The table that follows gives calculated values of change in volume per atom and distance to the site's neighbours for 13 point defects in crystals that contain oxygen. All calculations were run in the unnamed code with PBEsol.

```
crystal   crystal structure                      defect  change in volume (%)  mean distance to neighbours (Å)
AuPO4                  C2/c                    6.25% Se                  7.64                           2.1908
SrTiO3               I4/mcm  Si-doped, cell of 40 atoms                  4.96                           2.3361
MgWO4                  P2/c  In-doped, cell of 24 atoms                  2.94                           2.1709
MgPbO3                  R3c                    12.5% Ag                  1.89                           2.2407
SrSiO3     cubic perovskite  Lu-doped, cell of 40 atoms                  1.45                           2.5234
Ta2O5                  Pmmn                        5% C                  1.30                           2.1485
Mg3Zn2O5               R-3m  Ga-doped, cell of 40 atoms                  1.28                           2.0673
HfO2               P4_2/nmc                    6.25% Fe                  0.68                           1.8035
BaTiO3                  R3m                    11.1% Si                  0.55                           1.9840
Li2CrO4                Cmcm                     12.5% V                  0.43                           1.7079
KNbO3                  Amm2  Sn-doped, cell of 40 atoms                  0.35                           2.0689
ZnO                wurtzite                    4.17% Al                 -0.05                           1.7999
Mg5ZnO6                Amm2                    3.33% Li                 -0.42                           2.0993
```

Crystals with a larger change in volume per atom tend to have a larger distance to the site's neighbours as well. The tendency is not without exceptions. Thus HfO2 with 6.25% Fe has a larger change in volume per atom than Mg5ZnO6 with 3.33% Li (0.68 % against -0.42 %), yet its distance to the site's neighbours is smaller: 1.8035 Å compared with 2.0993 Å. Of the crystals listed, AuPO4 with 6.25% Se has the largest change in volume per atom, at 7.64 %, and Mg5ZnO6 with 3.33% Li the smallest, at -0.42 %.